Values of densities calculated for crystals of four elements

For 8 crystals of four elements, the densities were calculated with rev-vdW-DF2. The calculations were performed with CP2K, and the results are collected in the table. The column for the mean atomic mass contains no calculated results, since this quantity is determined by the formula.

```
crystal     structure  density (g/cm³)  mean atomic mass (u)
AlGaBiSb         Pmm2              5.6                 106.9
HfTiSe2S2        P3m1              5.6                  74.7
ReWSe2S2        P-6m2              8.6                  98.7
CdPb2SeS2       P-3m1              7.2                 111.7
MgSc4ZnSe8      F-43m              4.3                  64.4
WSnSeS3          P3m1              6.3                  79.6
WSnSe2S2         P3m1              6.6                  87.4
Al2In2SbP3       Cmm2              4.0                  62.3
```

The density ranges from 4.0 g/cm³ for Al2In2SbP3 to 8.6 g/cm³ for ReWSe2S2. Where the mean atomic mass is higher, the density is mostly higher too. An exception to this trend is AlGaBiSb: its mean atomic mass is higher than that of WSnSe2S2 (106.9 u vs 87.4 u), yet its density is lower (5.6 g/cm³ vs 6.6 g/cm³). AlGaBiSb is less dense than WSnSe2S2 even though its atoms are heavier on average. This follows from the volume per atom, which is 31.7 Å³ for AlGaBiSb and 21.9 Å³ for WSnSe2S2. The mean density amounts to 6.9 g/cm³ for the 5 crystals that contain sulfur and to 4.6 g/cm³ for all other crystals in the table. From calculations of this kind it is not apparent whether all of these crystals can be made. Some of them exist only on paper.